Computed values of band gaps across crystals of space group Cm that contain sulfur

For 10 crystals of space group Cm that contain sulfur, the band gaps were calculated with LDA using GPAW 26.7.0. The results are collected in the following table. The crystal structures used in these calculations had previously been relaxed with r2SCAN+D3(BJ). The mean atomic mass listed in the table is not a result of the calculations but follows directly from the chemical formula.

\begin{tabular}{lrr}
\hline
crystal & band gap (eV) & mean atomic mass (u) \\
\hline
ZrHf2TiSe6S2 & 0.000 & 86.2 \\
TiSn2TeSeS4 & 0.000 & 68.9 \\
TiVW2Te3S5 & 0.000 & 84.1 \\
Ti2W2Te3S5 & 0.000 & 83.9 \\
Pt3TeSe4S & 0.000 & 117.9 \\
In8TeSe6S & 0.213 & 97.0 \\
Ga2In2Te2SeS & 0.273 & 91.9 \\
Bi2Sb2Te3S3 & 0.359 & 114.0 \\
W2MoSe2S4 & 0.915 & 83.3 \\
W2MoS6 & 0.919 & 72.9 \\
\hline
\end{tabular}

Dividing the table into the 7 crystals that contain tellurium and the remainder gives mean band gaps of 0.121 eV and 0.611 eV, respectively. The band gap and the mean atomic mass do not appear to be related in any systematic way here.

It is known that LDA generally yields band gaps below the measured values.